Take 8 crystals that contain selenium. Their formation energy, volume per atom and density, as listed below, were obtained from rev-vdW-DF2 calculations in VASP.

```
crystal	structure	formation energy (eV/atom)	volume per atom (Å³)	density (g/cm³)
CrAsSe3	C2/m	-0.24	22.60	5.35
HfTiSe4	P-3m1	-1.23	23.12	6.49
In2SeS	Pnma	-0.54	28.51	4.96
W3MoTe6Se2	Pm	-0.19	24.52	8.86
WPbSe2S2	P3m1	-0.12	22.47	7.55
ZrReSnSe6	P3m1	-0.52	23.79	6.75
Re2TeSe3	P3m1	0.00	21.37	9.54
GaAsTeSe2	Cm	-0.22	24.34	5.87
```

In the table, Re2TeSe3 has the highest density. That value is 9.54 g/cm³. At the other end sits In2SeS, with 4.96 g/cm³. The formation energy and the density tend to move together. A higher formation energy usually comes with a higher density. There can be exceptions. CrAsSe3 and HfTiSe4 break the pattern. The formation energy of CrAsSe3 is higher: −0.24 eV/atom against −1.23 eV/atom. But its density is lower: 5.35 g/cm³ against 6.49 g/cm³. Group the crystals. The 3 that contain tellurium have a mean density of 8.09 g/cm³. The remaining ones have a mean of 6.22 g/cm³.